Crystals of space group P-43m: band gap, bulk modulus, lattice parameter a and Young's modulus

The following table gives the band gap, bulk modulus, lattice parameter a and Young's modulus for 6 crystals of space group P-43m. Every entry is the result of a PBE+D4 calculation performed with CP2K.

| crystal | band gap (eV) | bulk modulus (GPa) | a (Å) | Young's modulus (GPa) |
|---|---|---|---|---|
| Al3BN4 | 3.37 | 223.83 | 4.19 | 370.78 |
| Al3BAs4 | 0.59 | 81.37 | 5.46 | 126.24 |
| NaCaIn3P4 | 0.59 | 50.87 | 6.19 | 48.18 |
| Cd4SeS3 | 0.89 | 55.18 | 5.95 | 40.89 |
| Cd4Se3S | 0.64 | 51.03 | 6.08 | 38.50 |
| NaSrIn3P4 | 0.34 | 47.38 | 6.30 | 32.33 |

If I sort the crystals by bulk modulus, they stand in exactly the reverse order to that obtained by sorting them by lattice parameter a, without exception. No crystal in the table exceeds NaSrIn3P4 in lattice parameter a (6.30 Å), and none falls below Al3BN4 (4.19 Å). I note that PBE+D4 tends to give band gaps below the measured values.